Linear thermal expansion coefficient at 300 K, electronic permittivity and formation energy of crystals that contain tellurium

Calculations with PBEsol in Quantum ESPRESSO 7.5 gave the linear thermal expansion coefficient at 300 K, electronic permittivity and formation energy of the 16 crystals that contain tellurium listed here.

<table>
<tr><th>crystal</th><th>structure</th><th>linear thermal expansion at 300 K (×10⁻⁶/K)</th><th>electronic relative permittivity</th><th>formation energy (eV/atom)</th></tr>
<tr><td>Sr4TeS3</td><td>Pm-3m</td><td>15.9</td><td>5.2</td><td>-2.0074</td></tr>
<tr><td>Ca4TeS3</td><td>Pm-3m</td><td>16.4</td><td>5.7</td><td>-1.9867</td></tr>
<tr><td>SrTe</td><td>rock salt</td><td>15.3</td><td>6.3</td><td>-1.7375</td></tr>
<tr><td>Ca4Te3Se</td><td>Pm-3m</td><td>16.9</td><td>6.7</td><td>-1.7216</td></tr>
<tr><td>SrCa3Te4</td><td>Pm-3m</td><td>15.8</td><td>6.8</td><td>-1.6594</td></tr>
<tr><td>CaTe</td><td>rock salt</td><td>15.6</td><td>6.9</td><td>-1.6551</td></tr>
<tr><td>Mg2TeSe</td><td>Cm</td><td>3.5</td><td>5.3</td><td>-1.0005</td></tr>
<tr><td>K2Te</td><td>antifluorite</td><td>26.6</td><td>3.5</td><td>-0.9970</td></tr>
<tr><td>Rb2Te</td><td>antifluorite</td><td>28.1</td><td>3.5</td><td>-0.9854</td></tr>
<tr><td>NaLi3Te2</td><td>Pn-3m</td><td>26.0</td><td>4.9</td><td>-0.9442</td></tr>
<tr><td>Na5Li3Te4</td><td>P-43m</td><td>28.0</td><td>4.6</td><td>-0.9020</td></tr>
<tr><td>Na2Te</td><td>antifluorite</td><td>27.0</td><td>4.4</td><td>-0.8949</td></tr>
<tr><td>Na3LiTe2</td><td>Pn-3m</td><td>30.8</td><td>4.5</td><td>-0.8903</td></tr>
<tr><td>MgTe</td><td>rock salt</td><td>18.7</td><td>9.1</td><td>-0.8240</td></tr>
<tr><td>Be2TeSe</td><td>I-42d</td><td>6.9</td><td>7.0</td><td>-0.5541</td></tr>
<tr><td>BeTe</td><td>zinc blende</td><td>7.2</td><td>7.6</td><td>-0.3519</td></tr>
</table>

Na3LiTe2 showed the largest linear thermal expansion coefficient at 300 K in the table (30.8 ×10⁻⁶/K), while the smallest linear thermal expansion coefficient at 300 K, 3.5 ×10⁻⁶/K, was found for Mg2TeSe. Crystals with a larger linear thermal expansion coefficient at 300 K tended to have a lower electronic permittivity. The tendency did not hold for MgTe and Mg2TeSe. With a larger linear thermal expansion coefficient at 300 K (18.7 ×10⁻⁶/K against 3.5 ×10⁻⁶/K), MgTe nevertheless had the higher electronic permittivity of the two (9.1 against 5.3). Divided into the 4 crystals that contain sodium and the remaining ones, the table gave mean values of linear thermal expansion coefficient at 300 K of 27.9 ×10⁻⁶/K and 15.6 ×10⁻⁶/K.